**Crystals that contain cadmium compared by formation energy, mean nearest-neighbour distance and density**

Here we have 10 crystals that contain cadmium, and for each one the formation energy, mean nearest-neighbour distance and density were calculated with PET-OMAD-S, using UPET.

\begin{tabular}{lrrrr}
\hline
crystal & structure & formation energy (eV/atom) & mean nearest-neighbour distance (Å) & density (g/cm³) \\
\hline
Cs2CdPbBr6 & Fm-3m & -1.381 & 3.0075 & 4.9 \\
Cd6HgTe7 & R3m & -0.344 & 2.8132 & 6.1 \\
Zn2Cd3Hg5Te10 & P1 & -0.255 & 2.7422 & 6.9 \\
Cd5Te3Se2 & I-4m2 & -0.441 & 2.7164 & 5.8 \\
GaInCdTe4 & I-4 & -0.326 & 2.6909 & 5.9 \\
Cd3Hg3Te2SeS3 & P31m & -0.305 & 2.5882 & 6.6 \\
ZnCd3TeSe2S & Amm2 & -0.496 & 2.5530 & 5.5 \\
Cd2SeS & P6\_3mc & -0.592 & 2.5517 & 5.3 \\
Zn2Cd2SeS3 & P3m1 & -0.664 & 2.4065 & 4.9 \\
Ca4ZnCdN4 & Cmmm & -0.719 & 2.1124 & 4.0 \\
\hline
\end{tabular}

- The formation energy and the density go the same way on the whole, in that the higher the one, the higher the other, as a rule rather than without fail.
- An exception is GaInCdTe4: its formation energy is higher than that of Cd6HgTe7 (-0.326 eV/atom against -0.344 eV/atom), yet its density is lower (5.9 g/cm³ against 6.1 g/cm³).
- Of the crystals here, 6 contain tellurium. Their mean density is 6.1 g/cm³, against 4.8 g/cm³ for the others.